### The electron affinity and minimum direct gap of films that contain silicon

The table lists 8 films that contain silicon. For each one it gives the electron affinity and minimum direct gap. All values were calculated with PBE in VASP. These calculations start from structures that were already relaxed with PBEsol.

```
crystal,crystal structure,film,electron affinity (eV),minimum direct gap (eV)
SiGe2Sn(10-10),P6_3mc,"14.3 Å, H-capped",3.98,0.32
SiC(110),zinc blende,"9.2 Å, H-capped",3.09,2.02
Si3Sn(010),Fmm2,"14.4 Å, H-capped",3.87,0.63
SiGe3(11-20),P3m1,"11.9 Å, H-capped",3.48,1.09
SiO2(010),Pna2_1,14.1 Å,4.18,3.86
Si2Ge(11-20),P3m1,"5.8 Å, H-capped",3.26,1.51
SiGe(010),Ama2,"16.6 Å, H-capped",3.80,0.79
TiSiO4(100),Cmmm,12.5 Å,6.29,1.25
```

The minimum direct gap and the electron affinity vary here without a clear connection. 4 crystals in the table contain germanium. Their mean minimum direct gap is 0.93 eV. For the rest, it is 1.94 eV.